For 14 crystals that contain caesium, volume per atom, effective electron mass and minimum direct gap were calculated with VASP at the r2SCAN level, and the results are collected below. Calculations of this kind do not show whether all of these crystals can be made, and some exist only on paper.

```
crystal                    volume per atom (Å³)  electron mass (mₑ)  minimum direct gap (eV)
Cs4CaPb3Br12 (Im-3m)                     40.826                0.30                      2.8
CsSnI3 (cubic perovskite)                48.658                0.10                      0.5
CsCd4P3 (P4/mmm)                         26.396                0.26                      0.8
CsGeIBr2 (P4/mmm)                        36.726                0.09                      0.6
CsCdHCO3 (P-6m2)                         15.906                0.36                      1.2
Cs3RbLi2In2Cl12 (R3m)                    27.828                0.85                      4.0
Cs2K3AgTeO2 (P-4m2)                      34.242                0.57                      1.5
CsInI4 (Cmmm)                            51.880                0.41                      1.5
Cs2LiInCl6 (R-3m)                        28.192                0.83                      4.0
CsSnI3 (P4/mbm)                          47.650                0.12                      0.6
Cs2ZnBr4 (Pnma)                          38.589                0.38                      4.5
CsBaH3 (cubic perovskite)                27.862                0.51                      2.6
CsScNb2O7 (P4/mmm)                       15.026                0.51                      1.9
CsZnSb (P-6m2)                           36.542                0.07                      0.9
```

Ranked by effective electron mass, Cs3RbLi2In2Cl12 stands at the top with 0.85 mₑ and CsZnSb at the bottom with 0.07 mₑ. In general, the effective electron mass is larger where the minimum direct gap is larger, with some exceptions. The trend does not hold for Cs2ZnBr4 and Cs2K3AgTeO2. Although Cs2ZnBr4 has the larger minimum direct gap (4.5 eV against 1.5 eV), its effective electron mass is smaller: 0.38 mₑ against 0.57 mₑ. Taking the 3 crystals that contain indium separately, their mean effective electron mass is 0.70 mₑ, and that of the others 0.30 mₑ.